The table lists the effective electron mass, density and band gap of 13 crystals of space group R3 that contain nitrogen, which we calculate with r2SCAN in VASP 6.6.1.

| crystal | electron mass (mₑ) | density (g/cm³) | band gap (eV) |
|---|---|---|---|
| Al5BN6 | 0.353 | 3.32 | 5.128 |
| AlB5N6 | 0.449 | 3.46 | 5.771 |
| Zr3Si3N8 | 0.991 | 4.71 | 2.854 |
| Si3Sn3N8 | 0.247 | 5.38 | 1.930 |
| Al2Ga3InN6 | 0.212 | 5.47 | 2.452 |
| Zr3Ge3N8 | 2.031 | 5.59 | 2.585 |
| Ga2BN3 | 0.320 | 5.65 | 3.014 |
| Zr3Sn3N8 | 0.302 | 5.66 | 1.484 |
| ScIn5N6 | 0.129 | 6.30 | 0.916 |
| Ga2InN3 | 0.122 | 6.42 | 1.193 |
| AlIn5N6 | 0.080 | 6.49 | 0.626 |
| Hg2Ge2N3Cl3 | 0.134 | 6.68 | 0.553 |
| In5BN6 | 0.064 | 6.88 | 0.449 |

In5BN6 gives the smallest effective electron mass we find in this table, 0.064 mₑ, while Zr3Ge3N8 gives the largest effective electron mass, 2.031 mₑ. Sorting the rows by band gap shows that the effective electron mass mostly grows along with it, so a larger band gap tends to mean a larger effective electron mass.

Al5BN6 and Zr3Ge3N8 go against this tendency. The band gap of Al5BN6 is larger (5.128 eV against 2.585 eV), yet its effective electron mass is smaller (0.353 mₑ against 2.031 mₑ). The mean effective electron mass comes to 1.108 mₑ for the 3 crystals that contain zirconium and to 0.211 mₑ for the others. The effective electron mass goes up at some steps and down at others in the series Zr3Si3N8 0.991 mₑ, Zr3Ge3N8 2.031 mₑ, Zr3Sn3N8 0.302 mₑ.